Work function and surface energy of films with (10-10) faces

The work function and surface energy of 12 films with (10-10) faces were calculated with PBEsol in CP2K, and the results are collected in the following table.

\begin{tabular}{lrrrr}
\hline
crystal & crystal structure & film & work function (eV) & surface energy (J/m²) \\
\hline
TiTaC2(10-10) & R-3m & 3.6 Å & 3.855 & 3.3 \\
Nb2C(10-10) & CdI2 type & 13.5 Å & 3.223 & 3.3 \\
HfTi2N3(10-10) & P-3m1 & 5.3 Å & 4.157 & 3.0 \\
RhB(10-10) & NiAs type & 5.8 Å & 4.542 & 2.8 \\
VP(10-10) & NiAs type & 5.3 Å & 5.087 & 1.9 \\
Pd(10-10) & hcp & 11.8 Å & 5.286 & 1.8 \\
InCuO2(10-10) & R-3m & 3.8 Å & 5.537 & 1.3 \\
Al2Cu(10-10) & P-3m1 & 9.8 Å & 3.978 & 1.2 \\
RhPb(10-10) & P6/mmm & 6.5 Å & 4.148 & 1.2 \\
Ag(10-10) & P6\_3/mmc & 4.9 Å & 4.683 & 1.1 \\
Au5Sn(10-10) & R32 & 7.4 Å & 4.981 & 1.0 \\
LiCd(10-10) & R-3m & 3.5 Å & 3.437 & 0.7 \\
\hline
\end{tabular}

In this set of crystals, knowing the surface energy tells us little about the work function.